Listed below are 6 lithium interstitials in crystals that contain chlorine together with their defect formation energy and maximum gap near the Fermi level. These values were obtained from calculations with PBE+D3(BJ) performed in VASP.

```
crystal     crystal structure                                                                       defect  defect formation energy (eV)  max. gap near the Fermi level (eV)
MgCl2               CdI2 type                                            Li interstitial, cell of 28 atoms                           1.6                               5.399
Al2Se2BrCl               Pmm2   Li interstitial, −1.2% biaxial strain in the (001) plane, cell of 25 atoms                          -0.5                               0.931
HfNCl                    R-3m  Li interstitial, +1.6% biaxial strain in the (0001) plane, cell of 25 atoms                          -0.9                               2.141
BiTeCl                 P6_3mc    Li interstitial, −1% biaxial strain in the (0001) plane, cell of 25 atoms                          -1.0                               1.241
TiAsCl                   P3m1    Li interstitial, +1% biaxial strain in the (0001) plane, cell of 28 atoms                          -1.4                               0.529
Ta2Br5Cl3                  Cm                                            Li interstitial, cell of 31 atoms                          -1.9                               0.723
```

In most cases, a higher defect formation energy was accompanied by a larger maximum gap near the Fermi level. This did not hold for the Li interstitial in Al2Se2BrCl and the Li interstitial in HfNCl. The defect formation energy of the Li interstitial in Al2Se2BrCl, -0.5 eV, exceeded that of the Li interstitial in HfNCl, -0.9 eV, but the maximum gap near the Fermi level of the Li interstitial in Al2Se2BrCl was smaller, at 0.931 eV against 2.141 eV.

Defect energies were computed for the neutral state, taking the pure elements as the reference for atoms added or removed.